The table below covers 11 crystals of space group F-43m. For each one it gives the effective electron mass, density and formation energy as I computed them with r2SCAN in VASP.

```
crystal,electron mass (mₑ),density (g/cm³),formation energy (eV/atom)
HfMnIrGe,0.38,14.191,-0.426
MgZrInIr,1.06,9.774,-0.596
MgIn4CdS8,0.17,4.418,-0.928
MgAl4CdS8,0.42,3.105,-1.267
SiGe6O8,0.57,4.085,-1.564
SiPb6O8,0.46,7.702,-1.638
SiSn6O8,0.47,5.188,-1.700
CaZrTiPbO6,0.70,6.178,-3.035
BaSrZrSnO6,0.46,6.218,-3.080
MgZnAl4O8,0.38,4.101,-3.137
BaCaScTaO6,0.58,6.144,-3.454
```

MgZrInIr has the largest effective electron mass in the table at 1.06 mₑ, and MgIn4CdS8 has the smallest effective electron mass at 0.17 mₑ. I can't see any clear relation between the effective electron mass and the density in this table. Replacing one element by the next one down its group (SiGe6O8 0.57 mₑ, SiSn6O8 0.47 mₑ, SiPb6O8 0.46 mₑ) lowers the effective electron mass every time. Taking only the 3 crystals that contain zirconium, the average effective electron mass is 0.74 mₑ. The remaining crystals average 0.43 mₑ. I should add that a calculation like this does not show whether all of these crystals can be made, and some exist only on paper.